**Calculated densities of states near the Fermi level for crystals that contain lanthanum**

For 15 crystals that contain lanthanum the table gives densities of states near the Fermi level. The numbers were calculated with r2SCAN, run in the unnamed code. The atoms sit where a prior PBEsol relaxation put them. The mean atomic mass is not a calculated result. It follows directly from the formula.

```json
[
  {"crystal": "LaSmPt2Rh2", "structure": "Imm2", "mean atomic mass (u)": 147.54, "DOS within 0.2 eV of the Fermi level (states/eV per atom)": 0.935},
  {"crystal": "La2Co3", "structure": "Cmce", "mean atomic mass (u)": 90.92, "DOS within 0.2 eV of the Fermi level (states/eV per atom)": 0.868},
  {"crystal": "La2Co2Se2O3", "structure": "I4/mmm", "mean atomic mass (u)": 66.85, "DOS within 0.2 eV of the Fermi level (states/eV per atom)": 0.219},
  {"crystal": "LaPt2SiGe", "structure": "Pmm2", "mean atomic mass (u)": 125.96, "DOS within 0.2 eV of the Fermi level (states/eV per atom)": 0.483},
  {"crystal": "La2Al3In", "structure": "Pmm2", "mean atomic mass (u)": 78.93, "DOS within 0.2 eV of the Fermi level (states/eV per atom)": 0.476},
  {"crystal": "LaS2", "structure": "P4/nmm", "mean atomic mass (u)": 67.68, "DOS within 0.2 eV of the Fermi level (states/eV per atom)": 0.154},
  {"crystal": "LaYAl6", "structure": "P-6m2", "mean atomic mass (u)": 48.71, "DOS within 0.2 eV of the Fermi level (states/eV per atom)": 0.303},
  {"crystal": "La3Sc", "structure": "Imm2", "mean atomic mass (u)": 115.42, "DOS within 0.2 eV of the Fermi level (states/eV per atom)": 1.563},
  {"crystal": "La2AlFeO6", "structure": "P4/mmm", "mean atomic mass (u)": 45.66, "DOS within 0.2 eV of the Fermi level (states/eV per atom)": 0.153},
  {"crystal": "LaFeSi", "structure": "P4/nmm", "mean atomic mass (u)": 74.28, "DOS within 0.2 eV of the Fermi level (states/eV per atom)": 0.884},
  {"crystal": "LaNiC2", "structure": "Amm2", "mean atomic mass (u)": 55.41, "DOS within 0.2 eV of the Fermi level (states/eV per atom)": 0.469},
  {"crystal": "La2GaFeO6", "structure": "P4/mmm", "mean atomic mass (u)": 49.94, "DOS within 0.2 eV of the Fermi level (states/eV per atom)": 0.109},
  {"crystal": "LaSe", "structure": "rock salt", "mean atomic mass (u)": 108.94, "DOS within 0.2 eV of the Fermi level (states/eV per atom)": 0.565},
  {"crystal": "LaIrP", "structure": "I4_1md", "mean atomic mass (u)": 120.70, "DOS within 0.2 eV of the Fermi level (states/eV per atom)": 0.546},
  {"crystal": "La2InNi2", "structure": "P4/mbm", "mean atomic mass (u)": 102.01, "DOS within 0.2 eV of the Fermi level (states/eV per atom)": 0.623}
]
```

Crystals with a higher density of states near the Fermi level tend to have a higher mean atomic mass as well, though not in every case. The trend fails for LaFeSi and LaPt2SiGe. LaFeSi leads in density of states near the Fermi level, 0.884 states/eV per atom to 0.483 states/eV per atom, and yet its mean atomic mass of 74.28 u is lower than the 125.96 u of LaPt2SiGe.